## Computed minimum direct gap, effective hole mass and effective electron mass for crystals that contain lanthanum

Calculated values of the minimum direct gap, effective hole mass and effective electron mass for 14 crystals that contain lanthanum are summarized below. The calculations used PBEsol as implemented in VASP. The column for the mean atomic mass is derived from the formula rather than from the calculations.

```
crystal,structure,minimum direct gap (eV),hole mass (mₑ),electron mass (mₑ),mean atomic mass (u)
La2TeS2,I4/mmm,1.13,0.34,0.38,94
LaInSe3,Pnma,0.88,0.35,0.34,98
LaNbPb2O6,Fm-3m,1.57,0.55,0.28,74
LaTaS2O2,R-3m,0.64,0.77,0.41,69
KLaTaBiO6,P4mm,1.51,0.78,0.45,66
LaScO3,R-3c,4.02,0.81,1.09,46
La2YAl3O9,Cmmm,3.42,0.84,0.50,39
LaYH6O6,P-6,3.70,0.99,0.54,24
LaScAl2O6,I-42m,3.06,1.03,1.30,33
La2Sn2O7,Fd-3m,2.83,1.07,0.35,57
LaZrNO2,I2_12_12_1,2.41,1.18,0.64,55
LaNbO4,Cmmm,2.41,1.31,0.77,49
LaScHf2O7,C2,4.34,1.60,0.51,59
LiLa4AuO8,Cmmm,1.73,3.96,1.26,63
```

Among these crystals, LaScHf2O7 has the largest minimum direct gap, 4.34 eV, and LaTaS2O2 the smallest, 0.64 eV. In general, the mean atomic mass is lower where the minimum direct gap is larger, with some exceptions. LaScHf2O7 runs against this trend. Its minimum direct gap is larger than that of LaScAl2O6 (4.34 eV against 3.06 eV), yet its mean atomic mass is higher (59 u against 33 u). Taking only the 3 crystals that contain scandium, the mean minimum direct gap comes to 3.81 eV. Over all other entries it is 2.02 eV.